The maximum instantaneous d-shell moment and maximum lasting d-shell moment of 10 crystals of three elements are listed below. They were computed with w2dynamics, using PBEsol+DMFT. The crystal structures had been relaxed with r2SCAN before these calculations. The DMFT results are for the paramagnetic state at 600 K. The mean atomic mass is not a result of the calculations. It follows from the formula.

```
crystal            max. instantaneous moment of a d shell (μB)  mean atomic mass (u)  max. lasting moment of a d shell (μB)
Al5CoPd3 (Imm2)                                           1.36                  57.0                                   0.30
HfVO4 (P-42_1m)                                           1.53                  48.9                                   0.95
CoNiSe2 (R-3m)                                            1.28                  68.9                                   1.01
Al2CoNi (Heusler)                                         1.34                  42.9                                   0.34
InAu2Pd (I-4m2)                                           0.65                 153.8                                   0.01
Al8Pt5Ru3 (Pm-3m)                                         1.37                  93.4                                   0.15
TaAlRu2 (Heusler)                                         1.43                 102.5                                   0.00
Ni6PtSn (P4/mmm)                                          1.06                  83.2                                   0.36
TiTaSi4 (Amm2)                                            1.64                  56.9                                   0.09
LiNbO3 (R-3)                                              1.37                  29.6                                   0.00
```

Knowing the maximum instantaneous d-shell moment of a crystal here says little about its maximum lasting d-shell moment. Among the crystals, 3 contain nickel. Their mean maximum lasting d-shell moment is 0.57 μB, against 0.21 μB for the rest.